We report the effective hole mass and effective electron mass of 11 crystals of four elements, calculated at the r2SCAN level with VASP. The crystal structures had previously been relaxed with LDA. Values of the mean atomic mass are derived from the formula rather than from the calculations. Whether all of these crystals can actually be prepared is not addressed by calculations of this type, and several exist only in theory.

```
crystal,structure,hole mass (mₑ),mean atomic mass (u),electron mass (mₑ)
SiGeN2O,Cm,2.646,29,0.45
ScAl2InO6,R3,1.991,31,0.45
Sr2HfTiO6,P4/m,1.221,50,0.68
Li3Hg2SbO6,C2/m,1.216,53,0.34
In2Cd3GeO8,Cm,3.616,55,0.19
ScAlBi2O6,R3,1.637,59,0.54
Mg6ZnCdSe8,Cmmm,0.438,60,0.27
TiSnPb2O6,P4/mmm,0.515,68,0.29
YGaBiN3,P3m1,0.333,68,0.18
TaMnAlCo,F-43m,0.659,80,1.03
Zn2Cd2TeSe3,R3m,0.265,90,0.10
```

A larger effective hole mass is, for the most part, accompanied by a lower mean atomic mass. In2Cd3GeO8 and ScAl2InO6 run counter to this tendency. The effective hole mass of In2Cd3GeO8 (3.616 mₑ) exceeds that of ScAl2InO6 (1.991 mₑ), whereas the mean atomic mass of In2Cd3GeO8 (55 u) is higher than that of ScAl2InO6 (31 u). Likewise, ScAlBi2O6 exceeds Li3Hg2SbO6 in effective hole mass, with a larger value of 1.637 mₑ against 1.216 mₑ, whilst its mean atomic mass of 59 u is higher than the 53 u obtained for Li3Hg2SbO6. Averaged over the 7 crystals that contain oxygen, the effective hole mass is 1.835 mₑ. For the other crystals the mean is 0.424 mₑ.